Using optB88-vdW within CP2K, we calculated the density of states near the Fermi level and work function of 8 films with (10-10) faces. The results are collected in the table. The crystal structures entering these calculations had been optimized with PBE.

| crystal | crystal structure | film | DOS within 0.2 eV of the Fermi level (states/eV per atom) | work function (eV) |
|---|---|---|---|---|
| Ti2CN(10-10) | P-3m1 | 10.4 Å | 0.576 | 3.34 |
| HfTaC2(10-10) | R-3m | 5.6 Å | 0.551 | 4.50 |
| ZrTa2N3(10-10) | P-62m | 4.6 Å | 0.525 | 5.15 |
| ZrHf2CN2(10-10) | P-3m1 | 5.6 Å | 0.502 | 4.11 |
| PtSb2(10-10) | P-3m1 | 13.8 Å | 0.497 | 4.70 |
| NbN(10-10) | NiAs type | 10.3 Å | 0.493 | 3.77 |
| TaMoN2(10-10) | P-3m1 | 10.0 Å | 0.414 | 4.47 |
| Ti3CN2(10-10) | P-3m1 | 7.9 Å | 0.413 | 4.15 |

Within this table, no clear relation between the density of states near the Fermi level and the work function is apparent. Of all entries, Ti2CN(10-10) shows the highest density of states near the Fermi level, 0.576 states/eV per atom, whereas the density of states near the Fermi level of Ti3CN2(10-10), 0.413 states/eV per atom, is the lowest.